Calculated outward shift of the neighbours and maximum shift of a host atom of point defects in crystals that contain indium

Below are outward shift of the neighbours and maximum shift of a host atom of 9 point defects in crystals that contain indium, all computed with PBE+D3(BJ) in VASP.

```
crystal      crystal structure                                                                        defect  mean outward shift of neighbours (Å)  max. shift of a host atom (Å)
In4TeSeS2                 P3m1                                                  Te vacancy, cell of 31 atoms                                −0.341                            0.4
Ga3InSe4                  P3m1                                                  In vacancy, cell of 31 atoms                                −0.077                            0.8
InBi2SbTe6                 R3m                             Te-on-Bi antisite (site 1 of 2), cell of 30 atoms                                −0.045                            0.1
LiInO2                  P4/nmm  Li-on-In antisite, +1.5% biaxial strain in the (001) plane, cell of 32 atoms                                −0.020                            0.1
InS                      P-6m2                              S-on-In antisite (site 1 of 2), cell of 32 atoms                                −0.016                            0.7
Ga3InTe2S2                P3m1                             Ga-on-Te antisite (site 2 of 2), cell of 32 atoms                                 0.086                            0.1
Ga3InSe3S                 P3m1                    S-on-Ga antisite (next to 1 Ga and 3 Se), cell of 32 atoms                                 0.187                            0.5
Ga6In2Se5S3               P3m1                              In-on-S antisite (site 2 of 3), cell of 48 atoms                                 0.255                            0.3
InAgI4                    P2/m                           I vacancy (next to 1 Ag and 2 In), cell of 23 atoms                                 0.271                            0.3
```

Outward shift of the neighbours and maximum shift of a host atom are not clearly related in these data. Averaged over the 3 crystals that contain tellurium, the maximum shift of a host atom is 0.2 Å. Over the remaining crystals it is 0.5 Å.